We ran SevenNet-0+D3(BJ) calculations in SevenNet 0.13.0 for 15 crystals that contain gallium. The table gives the resulting shear modulus and Debye temperature for each of them.

```
crystal             shear modulus (GPa)  elastic Debye temperature (K)
SrCa2Ga3Ge3H3 (R3)                17.07                          245.1
ZnGa2SiAs4 (I-42m)                22.10                          250.8
Al2GaInO6 (Cm)                    60.39                          518.2
AlGaSbN3 (Cc)                     59.25                          461.7
ScGa2BiO6 (R3)                    62.09                          437.1
Al3Ga4As7 (P1)                    29.81                          299.0
Lu2AlGaO6 (R3)                    80.78                          472.2
AlGa2InO6 (R3)                    80.15                          555.3
Ga3AsP2O12 (C2)                   25.17                          361.2
Sc2AlGaO6 (Cm)                    66.47                          592.0
Al2GaB3N6 (Cm)                   112.34                          869.1
AlGaIn2Sb4 (R3m)                  12.51                          162.8
YSc4GaN6 (Cm)                    104.05                          666.1
GaCuS2 (Amm2)                     18.81                          261.9
Al2GaInS6 (R3)                    33.79                          372.4
```

There is a general tendency for a higher Debye temperature to come with a higher shear modulus, with some exceptions. Compare Lu2AlGaO6 with Sc2AlGaO6: the shear modulus is higher for Lu2AlGaO6 (80.78 GPa against 66.47 GPa), while the Debye temperature is lower (472.2 K against 592.0 K). For the 3 entries that contain nitrogen, the mean shear modulus comes to 91.88 GPa, while the remaining crystals average 42.43 GPa. At the top of the range, the shear modulus of Al2GaB3N6 is highest, at 112.34 GPa. At the bottom sits AlGaIn2Sb4, with 12.51 GPa.